Using GFN1-xTB in tblite 0.8.0, I worked out the density and volume per atom for 19 crystals of space group R3, and these calculated values make up the table below. The mean atomic mass is fixed by the formula, so it is not one of the calculated results.

| crystal | mean atomic mass (u) | density (g/cm³) | volume per atom (Å³) |
|---|---|---|---|
| Ti3AlO6 | 26.7 | 4.641 | 9.539 |
| Si3Sn | 50.7 | 3.522 | 23.926 |
| Ga2InP3 | 57.9 | 4.100 | 23.436 |
| Co6NiPtSi8 | 52.0 | 7.132 | 12.108 |
| Co3PtSi4 | 60.5 | 7.999 | 12.566 |
| Al8AsP7 | 31.7 | 2.663 | 19.785 |
| ZrSi5C6 | 25.3 | 3.499 | 12.013 |
| Co3NiSi4 | 43.5 | 6.179 | 11.685 |
| Co3PdSi4 | 49.4 | 6.685 | 12.282 |
| Al7As6P | 47.8 | 3.676 | 21.599 |
| AlGa3O6 | 33.2 | 5.339 | 10.330 |
| Ga5InAs6 | 76.1 | 5.230 | 24.154 |
| B6PN5 | 13.8 | 3.337 | 6.879 |
| Cu5AuCl6 | 60.6 | 4.601 | 21.876 |
| Ge5Sn3 | 89.9 | 6.250 | 23.887 |
| Ge7Sn | 78.4 | 5.728 | 22.726 |
| SiGe7 | 67.1 | 5.013 | 22.216 |
| Co8Si7Ge | 46.3 | 6.651 | 11.558 |
| ScGa3O6 | 35.0 | 5.770 | 10.076 |

There is a general tendency for the mean atomic mass to be higher where the volume per atom is larger. One exception concerns Si3Sn and Cu5AuCl6. The volume per atom is larger for Si3Sn (23.926 Å³) than for Cu5AuCl6 (21.876 Å³), while the mean atomic mass of Si3Sn, at 50.7 u, is lower than that of Cu5AuCl6, at 60.6 u. Likewise, Al8AsP7 has a larger volume per atom than Co8Si7Ge (19.785 Å³ and 11.558 Å³ respectively), but the mean atomic mass of Al8AsP7 is lower, with 31.7 u against 46.3 u. The volume per atom is largest for Ga5InAs6, at 24.154 Å³, and smallest for B6PN5, at 6.879 Å³. For the 3 crystals that contain tin, the average volume per atom comes to 23.513 Å³, against 15.131 Å³ for the remaining crystals. Si3Sn (volume per atom 23.926 Å³) and Ge5Sn3 (volume per atom 23.887 Å³) are nearly identical in volume per atom but not in mean atomic mass, which is 50.7 u and 89.9 u respectively.